### Calculated elastic constant C12 and elastic constant C44 for crystals that contain gallium

What follows is a table of 9 crystals that contain gallium. For each, the elastic constant C12 and elastic constant C44 come from calculations with PET-OMAD-S, carried out in UPET 0.3.1. Calculations of this kind do not show whether all of these crystals can actually be made, and some of them exist only on paper.

```
crystal	structure	C12 (GPa)	C44 (GPa)
Y2ScGaN4	R-3m	137	73.8
Sc3Al2GaN6	R3	118	66.1
Al3GaP4	P-43m	62	56.3
La2ScGa9	P-3m1	50	45.1
Ga2In5P7	R3m	45	29.3
Ga5InAs6	P3m1	44	28.4
GaIn5As6	P31m	42	21.9
GaIn2SbP2	P3m1	41	21.5
LiGaS2	I-42d	29	33.0
```

As a rule of thumb, the elastic constant C12 follows the elastic constant C44 here. A crystal whose elastic constant C44 is higher mostly has an elastic constant C12 that is higher. One exception is LiGaS2. Its elastic constant C44 of 33.0 GPa is higher than the 28.4 GPa of Ga5InAs6, but its elastic constant C12, at 29 GPa, is lower than that of Ga5InAs6, at 44 GPa. Of the crystals in the table, 3 contain scandium. Their mean elastic constant C44 is 61.7 GPa, against 31.7 GPa for the others.